Computed maximum gap near the Fermi level and defect formation energy of silicon interstitials

Below are the maximum gap near the Fermi level and defect formation energy of 8 silicon interstitials, all calculated with PBEsol using Quantum ESPRESSO.

```
crystal    crystal structure                             defect  max. gap near the Fermi level (eV)  defect formation energy (eV)
Si7Ge                  P-43m  Si interstitial, cell of 33 atoms                                 0.3                          3.37
Si4Ge                     C2  Si interstitial, cell of 31 atoms                                 0.4                          3.37
Mg2SiSnN4                I-4  Si interstitial, cell of 33 atoms                                 0.9                          4.40
ZnCdSiO4          I2_12_12_1  Si interstitial, cell of 29 atoms                                 1.1                          2.77
Si2GeN4               P2_1/m  Si interstitial, cell of 29 atoms                                 1.3                          3.40
HfSi3O8                   C2  Si interstitial, cell of 25 atoms                                 2.2                          3.13
Li2Si2O5                Ccc2  Si interstitial, cell of 37 atoms                                 2.3                          4.70
Si3GeO8                   C2  Si interstitial, cell of 25 atoms                                 2.5                          1.73
```

In this set, the Si interstitial in Li2Si2O5 has the highest defect formation energy and the Si interstitial in Si3GeO8 the lowest defect formation energy, with values of 4.70 eV and 1.73 eV. There is no clear trend linking the maximum gap near the Fermi level to the defect formation energy in these results. Crystals that contain germanium (4 of them) average 2.97 eV in defect formation energy, while the others average 3.75 eV.

The defects carry no charge, and each energy is for exchange of atoms with the pure elements.